# Crystals of space group P4/mbm that contain oxygen: lattice parameter a, band gap and density

The table below gives the lattice parameter a, band gap and density of 7 crystals of space group P4/mbm that contain oxygen. All values come from r2SCAN calculations carried out in the unnamed code.

| crystal | a (Å) | band gap (eV) | density (g/cm³) |
|---|---|---|---|
| SrHfO3 | 5.7476 | 4.31 | 7.61 |
| Sr2ZrSnO6 | 5.7386 | 3.69 | 5.88 |
| LiTaO3 | 5.3793 | 2.94 | 6.91 |
| MgHfO3 | 5.5447 | 2.74 | 6.81 |
| HfPbO3 | 5.7816 | 2.63 | 10.34 |
| ScAlO3 | 5.0960 | 2.62 | 4.26 |
| MoTeO6 | 5.2154 | 0.57 | 5.16 |

The table shows a general tendency for the density to rise as the lattice parameter a rises. Compare Sr2ZrSnO6 with LiTaO3. The lattice parameter a of Sr2ZrSnO6 is larger (5.7386 Å against 5.3793 Å), while its density is lower (5.88 g/cm³ against 6.91 g/cm³).

A mean lattice parameter a of 5.6913 Å characterizes the 3 crystals that contain hafnium, compared with 5.3573 Å for the others. For the lattice parameter a, HfPbO3 marks the upper end of the table at 5.7816 Å, and ScAlO3 marks the lower end at 5.0960 Å.